The table lists elastic constant C33, mean nearest-neighbour distance and elastic constant C11 for 12 crystals that contain selenium, all calculated with PET-OMat-S in UPET.

| crystal | structure | C33 (GPa) | mean nearest-neighbour distance (Å) | C11 (GPa) |
|---|---|---|---|---|
| InAgSeS | R-3m | 87 | 2.76 | 103.00 |
| Ca3SeS2 | P-6m2 | 116 | 2.88 | 94.37 |
| Zn4TeSe2S | P3m1 | 108 | 2.47 | 89.26 |
| MgCd5Se4S2 | P3m1 | 77 | 2.62 | 68.93 |
| ZrWSe4 | P4/mmm | 175 | 2.76 | 99.14 |
| Mg5TeSeS3 | R3m | 83 | 2.52 | 73.66 |
| CdSnTeSe | R3m | 38 | 2.95 | 55.02 |
| Ge3TeSeS | P3m1 | 32 | 2.69 | 78.53 |
| AlGeAsSe | P4/mmm | 151 | 2.71 | 131.01 |
| InAgSeS | R3m | 88 | 2.75 | 103.91 |
| MgGeSeS | R3m | 90 | 2.68 | 103.22 |
| Sn3SeS2 | P-3m1 | 68 | 2.95 | 84.73 |

The elastic constant C11 broadly follows the elastic constant C33: a higher elastic constant C33 usually comes with a higher elastic constant C11. Ca3SeS2 goes against this: its elastic constant C33 is higher than that of InAgSeS (R3m) (116 GPa against 88 GPa), yet its elastic constant C11 of 94.37 GPa is lower than the 103.91 GPa of InAgSeS (R3m). Zn4TeSe2S and InAgSeS (R-3m) also go against the trend. Zn4TeSe2S has the higher elastic constant C33 (108 GPa against 87 GPa), yet its elastic constant C11 is lower (89.26 GPa against 103.00 GPa). Split by whether they contain tellurium: 4 crystals do, with a mean elastic constant C33 of 65 GPa, and the rest average 106 GPa.